For this table we took 8 point defects in crystals that contain arsenic and ran PBE calculations in VASP to get their distance to the site's neighbours and substitution energy.

```
crystal     crystal structure                      defect  mean distance to neighbours (Å)  substitution energy (eV)
Al3GaAs3P                 R3m  Si-doped, cell of 32 atoms                             2.37                     1.407
CdPt5As                P4/mmm   P-doped, cell of 28 atoms                             2.46                    -0.698
PtAs2                    Pa-3  Rh-doped, cell of 24 atoms                             2.48                     0.264
AlAs              zinc blende  Ga-doped, cell of 54 atoms                             2.49                     0.312
NaFeAs                 P4/nmm   W-doped, cell of 24 atoms                             2.63                     2.174
NbAs                  WC type  Ta-doped, cell of 36 atoms                             2.64                     0.295
Be2SiGeAs4                I-4  Sb-doped, cell of 40 atoms                             2.67                     1.529
RbZn4As3               P4/mmm  Ca-doped, cell of 32 atoms                             4.03                     0.219
```

For distance to the site's neighbours, the range ran from 2.37 Å for Si-doped Al3GaAs3P up to 4.03 Å for Ca-doped RbZn4As3. Knowing the substitution energy of a crystal in this set told us little about its distance to the site's neighbours. All defects were taken as neutral, with energies referred to atoms exchanged with the pure elements.